## Computed density, volume per atom and band gap, crystals of space group I-4

Calculations with PBE+D3(BJ) in SIESTA gave the density, volume per atom and band gap shown below for 16 crystals of space group I-4. The mean atomic mass is given for reference. It comes from the formula, not from the calculations. The calculations do not address whether these crystals can all be made. Some have not been made.

| crystal | mean atomic mass (u) | density (g/cm³) | volume per atom (Å³) | band gap (eV) |
|---|---|---|---|---|
| Ga2CdTe4 | 108.89 | 5.622 | 32.16 | 1.117 |
| Cu2ZnSnSe4 | 78.38 | 5.503 | 23.65 | 0.000 |
| In4Sb2AsP | 101.09 | 5.367 | 31.27 | 0.000 |
| ZnGa2Se4 | 74.39 | 5.099 | 24.22 | 1.487 |
| MgZnHg2Te4 | 125.16 | 6.263 | 33.18 | 0.637 |
| In2CdTe4 | 121.78 | 5.744 | 35.20 | 0.800 |
| CaLa4HgSe8 | 102.01 | 6.509 | 26.02 | 0.694 |
| La4MgHgSe8 | 100.88 | 6.528 | 25.66 | 0.771 |
| MgZnCdHgTe4 | 114.14 | 5.740 | 33.02 | 0.902 |
| Al2CuAgSe4 | 67.66 | 4.819 | 23.32 | 1.183 |
| Al2CdTe4 | 96.68 | 5.009 | 32.05 | 1.798 |
| ZnIn2Se4 | 87.27 | 5.361 | 27.03 | 0.975 |
| Cu2ZnSnS4 | 54.93 | 4.604 | 19.81 | 0.250 |
| MgZnCd2Te4 | 103.11 | 5.202 | 32.91 | 1.334 |
| BPO4 | 17.63 | 2.889 | 10.13 | 7.749 |
| AlInCu2S4 | 49.64 | 4.175 | 19.75 | 1.032 |

Most crystals with a larger volume per atom also show a higher mean atomic mass. Compare Al2CdTe4 and CaLa4HgSe8. The volume per atom is 32.05 Å³ for Al2CdTe4 and 26.02 Å³ for CaLa4HgSe8, and the mean atomic mass is 96.68 u for Al2CdTe4 and 102.01 u for CaLa4HgSe8. The crystal with the larger volume per atom thus has the lower mean atomic mass, against the tendency.

Another deviation occurs between ZnIn2Se4 and La4MgHgSe8. The volume per atom is larger for ZnIn2Se4 (27.03 Å³) than for La4MgHgSe8 (25.66 Å³), whereas the mean atomic mass is lower for ZnIn2Se4 (87.27 u) than for La4MgHgSe8 (100.88 u). The volume per atom is largest for In2CdTe4, at 35.20 Å³, and smallest for BPO4, at 10.13 Å³. Mean volume per atom: 33.09 Å³ for the 6 crystals that contain tellurium, 23.09 Å³ for the rest.